Data set of crystals with the wurtzite structure: elastic constant C13, lattice parameter c and elastic constant C44

Each row of the table is one of 6 crystals with the wurtzite structure, and the columns give its elastic constant C13, lattice parameter c and elastic constant C44. The numbers were calculated in VASP 6.6.1 with LAK.

| crystal | C13 (GPa) | c (Å) | C44 (GPa) |
|---|---|---|---|
| InP | 34.7 | 6.9383 | 24.4 |
| GaSb | 9.9 | 7.2917 | 21.4 |
| AlAs | 29.5 | 6.6556 | 38.4 |
| AlSb | 21.4 | 7.2848 | 27.2 |
| GaP | 33.7 | 6.4228 | 56.4 |
| AlP | 40.4 | 6.3762 | 45.7 |

The highest elastic constant C44 here is that of GaP, 56.4 GPa, and the lowest is that of GaSb, 21.4 GPa. Across the table, a larger lattice parameter c tends to go with a lower elastic constant C44. Compare AlSb with InP. Although AlSb has the larger lattice parameter c (7.2848 Å, against 6.9383 Å), its elastic constant C44 of 27.2 GPa is higher than the 24.4 GPa of InP. Moving one element down a group of the periodic table while keeping the rest fixed gives AlP 45.7 GPa, AlAs 38.4 GPa, AlSb 27.2 GPa. The elastic constant C44 drops at every step.